**Calculated minimum direct gaps of crystals that contain aluminium**

The table lists the minimum direct gaps of 7 crystals that contain aluminium, calculated with RPBE in GPAW. All calculations use structures relaxed beforehand with PBE. The formula alone fixes the mean atomic mass, so this column is not a calculated result.

```
crystal      structure  mean atomic mass (u)  minimum direct gap (eV)
AlBP2              R3m                    25                      1.5
LaYAl2O6           R32                    38                      4.6
BaZrAl2O6          R32                    38                      3.1
Ta3Al3N8          R-3m                    53                      1.6
Al3GaSbAs2P       Amm2                    57                      0.8
RbHf2AlS5O        Amm2                    65                      1.5
AlIn2AsP2         P3m1                    66                      0.6
```

In general, the mean atomic mass falls as the minimum direct gap rises, although not in every case. Counter to this tendency, the mean atomic mass of LaYAl2O6 (38 u) is higher than that of AlBP2 (25 u), even though the minimum direct gap of LaYAl2O6 is larger (4.6 eV vs 1.5 eV). The 3 crystals that contain oxygen have a mean minimum direct gap of 3.1 eV, the others a mean of 1.1 eV.